## Results for crystals that contain boron: elastic constant C13, Young's modulus, elastic constant C44 and elastic constant C12

The table lists the elastic constant C13, Young's modulus, elastic constant C44 and elastic constant C12 of 17 crystals that contain boron, calculated with PET-OMAD-S in UPET 0.3.1.

| crystal | structure | C13 (GPa) | Young's modulus (GPa) | C44 (GPa) | C12 (GPa) |
|---|---|---|---|---|---|
| GaB4P2N3 | R3m | 89 | 314.4 | 126.9 | 143 |
| Al5B2As7 | R3m | 42 | 105.3 | 36.7 | 48 |
| AlB12C2 | R-3m | 6 | 404.9 | 137.9 | 113 |
| InBPN | P3m1 | 66 | 167.9 | 41.8 | 73 |
| SrScB4C4 | P4/m | 35 | 252.8 | 57.1 | 203 |
| V3B3N8 | P-6 | 157 | 180.0 | 54.7 | 177 |
| Al2Ga3BN6 | P3m1 | 101 | 196.8 | 90.8 | 200 |
| AlInB2N4 | R3m | 106 | 174.0 | 77.8 | 215 |
| In2BP3 | P3m1 | 51 | 81.6 | 29.4 | 53 |
| Ga3InB2P6 | P-4m2 | 67 | 137.4 | 61.2 | 42 |
| AlGa2BN4 | P3m1 | 118 | 203.7 | 97.2 | 195 |
| Y3ZrB8 | P6/mmm | 73 | 363.2 | 170.3 | 58 |
| LaYRu6B4 | P6/mmm | 141 | 226.2 | 96.8 | 193 |
| In2B2Sb3P | P3m1 | 49 | 76.3 | 26.6 | 37 |
| Ga2BP3 | P3m1 | 51 | 144.1 | 53.0 | 58 |
| Ga3B2Sb2P3 | R3m | 48 | 102.8 | 34.2 | 57 |
| YNi2B2C | I4/mmm | 132 | 229.1 | 67.2 | 127 |

As a rule, the elastic constant C44 is higher for the crystals whose Young's modulus is higher. Compare SrScB4C4 and Al2Ga3BN6. The Young's modulus is 252.8 GPa for SrScB4C4 and 196.8 GPa for Al2Ga3BN6, and the elastic constant C44 is 57.1 GPa for SrScB4C4 and 90.8 GPa for Al2Ga3BN6. The crystal with the higher Young's modulus thus has the lower elastic constant C44, against the tendency. The extremes of Young's modulus are 404.9 GPa for AlB12C2 and 76.3 GPa for In2B2Sb3P.